# Summary: Fermi velocities of crystals that contain antimony

Using SIESTA with PW91, I calculated the Fermi velocities of 6 crystals that contain antimony, and these are the values. I used structures that had been relaxed beforehand with PBEsol. The mean atomic mass is not a calculated result but follows from the formula.

```
crystal            mean Fermi velocity (×10⁵ m/s)  mean atomic mass (u)
TiCrSb2 (P-3m1)                             2.384                 85.85
MnCo2Sb (Heusler)                           4.916                 73.64
AlBSbN (Pmm2)                               6.974                 43.39
In2SbP (R-3m)                               8.131                 95.59
AuSb3 (I4/mmm)                              9.401                140.56
Ga2SbP (R-3m)                               9.495                 73.05
```

I find no clear link between the mean atomic mass and the Fermi velocity in this set. Ga2SbP has the highest Fermi velocity in the table (9.495 ×10⁵ m/s), and TiCrSb2 has the lowest Fermi velocity (2.384 ×10⁵ m/s).